**Mean nearest-neighbour distance, formation energy, band gap and density of crystals of space group Pmm2, calculated**

Scope: 12 crystals of space group Pmm2. Quantities: mean nearest-neighbour distance, formation energy, band gap and density. All were calculated with PBE+D3(BJ) in CP2K 2026.2.

```
crystal       mean nearest-neighbour distance (Å)  formation energy (eV/atom)  band gap (eV)  density (g/cm³)
GaBSbAs                                      2.29                      0.1996           0.00             5.58
CdHgTeSe                                     2.72                     -0.2780           0.00             6.68
Si2Ge3Sn3                                    2.56                      0.1238           0.00             4.87
AlGaAsN                                      2.10                     -0.3792           0.00             4.75
GaInSbAs                                     2.60                     -0.1281           0.00             5.46
ZnPbAsI                                      2.60                     -0.1642           0.00             5.76
Zn2Hg2Te2SeS                                 2.53                     -0.3292           0.00             6.66
GaInSbP                                      2.53                     -0.1222           0.00             5.13
GaSbAsN                                      2.24                      0.2356           0.00             5.93
GaInAsN                                      2.20                     -0.0081           0.00             5.95
GaInSbN                                      2.23                      0.0811           0.00             6.24
Al2Ga2BiSb3                                  2.68                     -0.0526           0.16             5.34
```

The density of CdHgTeSe is the highest in the set (6.68 g/cm³). The density of AlGaAsN is the lowest (4.75 g/cm³). The band gap does not follow the density in any clear way in this set.